Below are minimum direct gap, static permittivity and refractive index of 10 crystals of three elements. They come from PBE calculations run in VASP.

```
crystal          minimum direct gap (eV)  static relative permittivity  long-wavelength refractive index
MgZn3S4 (Pmm2)                     2.269                          8.70                             2.320
LiNbO3 (R3m)                       3.719                         23.69                             2.183
MgCdS2 (P3m1)                      1.917                          8.11                             2.213
GeSnSe4 (I-4)                      1.403                         10.74                             2.643
NaLi7O4 (P-43m)                    4.444                          9.38                             1.716
LaYO3 (P2_1/m)                     4.144                         23.03                             2.147
Al5InN6 (R3)                       2.829                          9.46                             2.236
Hf2GeN4 (I-42d)                    1.724                         30.48                             2.735
ZrSnO4 (Cmmm)                      2.011                         20.99                             2.177
Al2AsP (Pm)                        1.413                         10.97                             2.966
```

The largest minimum direct gap belongs to NaLi7O4. The smallest belongs to GeSnSe4. On the whole, the refractive index drops as the minimum direct gap rises. MgZn3S4 and MgCdS2 go against the tendency. The minimum direct gap is larger for MgZn3S4, at 2.269 eV against 1.917 eV. Its refractive index is still higher, at 2.320 against 2.213. For the 4 crystals that contain oxygen, the mean minimum direct gap is 3.579 eV. For the rest it is 1.926 eV.